**Crystals that contain arsenic: formation energy, density, volume per atom and minimum direct gap**

Here we compare formation energy, density, volume per atom and minimum direct gap for 13 crystals that contain arsenic. The values come from calculations with PBEsol, run in VASP. These results say nothing about whether the crystals can all be made. Some are known only on paper.

\begin{tabular}{lrrrrr}
\hline
crystal & structure & formation energy (eV/atom) & density (g/cm³) & volume per atom (Å³) & minimum direct gap (eV) \\
\hline
TaNb2AsO10 & P4mm & -2.2410 & 4.08 & 17.49 & 0.9 \\
Sc2AsN & Cm & -1.3757 & 3.93 & 18.91 & 1.1 \\
SrAgAs & P4\_2/mmc & -0.5184 & 4.85 & 30.87 & 0.7 \\
Al3InAs3P & Cm & -0.3964 & 4.00 & 23.41 & 1.4 \\
Al5InAs6 & Cm & -0.3917 & 4.08 & 23.70 & 1.5 \\
Ge2As2O & Cmc2\_1 & -0.3739 & 4.93 & 20.95 & 0.8 \\
Ga2B3AsN4 & Imm2 & -0.3491 & 5.36 & 9.38 & 0.3 \\
BeAl2SiAs4 & I-42m & -0.2913 & 3.88 & 20.88 & 1.0 \\
Ga5As3N2 & C2 & -0.2751 & 5.78 & 17.27 & 0.3 \\
AlIn2As3 & Pm & -0.2606 & 5.07 & 26.29 & 0.2 \\
AlB4As4N & R3m & -0.2474 & 4.84 & 13.16 & 0.9 \\
Al5Sb4As & I-4 & -0.1671 & 4.14 & 27.92 & 1.5 \\
ZnBeSi2As4 & I-42m & -0.1602 & 4.47 & 19.99 & 0.6 \\
\hline
\end{tabular}

There is a tendency here. Crystals with a larger minimum direct gap mostly show a lower density. Not every crystal fits. Al5InAs6 has a larger minimum direct gap than BeAl2SiAs4 (1.5 eV against 1.0 eV), but a higher density (4.08 g/cm³ against 3.88 g/cm³). Another case goes against the trend. Compare Al5Sb4As with Sc2AsN. For minimum direct gap, Al5Sb4As leads with 1.5 eV, while Sc2AsN has 1.1 eV. For density, the order does not follow: Al5Sb4As has 4.14 g/cm³, Sc2AsN has 3.93 g/cm³, so the value for Al5Sb4As is higher.